Computed Young's modulus, elastic constant C12 and elastic constant C13 of crystals that contain silicon

The table lists 14 crystals that contain silicon. For each one it gives the Young's modulus, elastic constant C12 and elastic constant C13. All values were calculated with rev-vdW-DF2 in VASP.

```json
[
  {"crystal": "TiSiC2 (P-6m2)", "Young's modulus (GPa)": 142.1, "C12 (GPa)": 300.45, "C13 (GPa)": 52.1},
  {"crystal": "ZrSiC2 (P-6m2)", "Young's modulus (GPa)": 98.4, "C12 (GPa)": 232.06, "C13 (GPa)": 55.8},
  {"crystal": "SiSnC2 (P-6m2)", "Young's modulus (GPa)": 90.8, "C12 (GPa)": 171.48, "C13 (GPa)": 7.7},
  {"crystal": "SiPbC2 (P-6m2)", "Young's modulus (GPa)": 62.8, "C12 (GPa)": 170.25, "C13 (GPa)": 7.0},
  {"crystal": "GeSiC2 (P-6m2)", "Young's modulus (GPa)": 128.8, "C12 (GPa)": 155.98, "C13 (GPa)": 3.3},
  {"crystal": "Si3SnO6 (R3)", "Young's modulus (GPa)": 69.4, "C12 (GPa)": 78.60, "C13 (GPa)": 8.2},
  {"crystal": "AlSiSe (R-3m)", "Young's modulus (GPa)": 57.3, "C12 (GPa)": 31.05, "C13 (GPa)": 13.3},
  {"crystal": "AlSiPS (P3m1)", "Young's modulus (GPa)": 57.3, "C12 (GPa)": 30.01, "C13 (GPa)": 12.4},
  {"crystal": "SiH (P-3m1)", "Young's modulus (GPa)": 46.6, "C12 (GPa)": 29.98, "C13 (GPa)": 6.5},
  {"crystal": "AlSiTe (R-3m)", "Young's modulus (GPa)": 53.9, "C12 (GPa)": 24.91, "C13 (GPa)": 10.9},
  {"crystal": "InSiTe3 (P-31m)", "Young's modulus (GPa)": 38.0, "C12 (GPa)": 23.75, "C13 (GPa)": 11.0},
  {"crystal": "ScSiTe3 (P-31m)", "Young's modulus (GPa)": 42.8, "C12 (GPa)": 17.80, "C13 (GPa)": 11.1},
  {"crystal": "SiSe2 (I-42d)", "Young's modulus (GPa)": 40.7, "C12 (GPa)": -0.12, "C13 (GPa)": 26.4},
  {"crystal": "SiS2 (P4_2/nmc)", "Young's modulus (GPa)": 53.0, "C12 (GPa)": -7.37, "C13 (GPa)": 11.0}
]
```

TiSiC2 has the highest Young's modulus in the table, at 142.1 GPa. InSiTe3 has the lowest, at 38.0 GPa. There is a clear trend. A higher elastic constant C12 tends to come with a higher Young's modulus. A few crystals may break it. InSiTe3 and SiS2 go against the trend. The elastic constant C12 is 23.75 GPa for InSiTe3 and -7.37 GPa for SiS2. But the Young's modulus is 38.0 GPa for InSiTe3 and 53.0 GPa for SiS2, so it is lower for InSiTe3. Group the crystals by whether they contain carbon. The 5 that do have a mean Young's modulus of 104.6 GPa. The others have 51.0 GPa.